The table lists the mean nearest-neighbour distance and density of states near the Fermi level of 9 crystals of space group R32, calculated with PBE in VASP.

| crystal | mean nearest-neighbour distance (Å) | DOS within 0.2 eV of the Fermi level (states/eV per atom) |
|---|---|---|
| ZrTi2PbO6 | 2.0491 | 0.46 |
| V3S2 | 2.2855 | 1.23 |
| Al3S2 | 2.3887 | 0.37 |
| Mg3S2 | 2.5587 | 0.41 |
| Zn5Si | 2.5965 | 0.24 |
| Au5Bi | 2.9064 | 0.25 |
| Ge5Sn | 2.9704 | 0.50 |
| Mg2Zn | 2.9852 | 0.32 |
| Mg5Ge | 3.0984 | 0.46 |

Within this set, the density of states near the Fermi level gives no useful indication of the mean nearest-neighbour distance. The mean nearest-neighbour distance is largest for Mg5Ge and smallest for ZrTi2PbO6, at 3.0984 Å and 2.0491 Å respectively.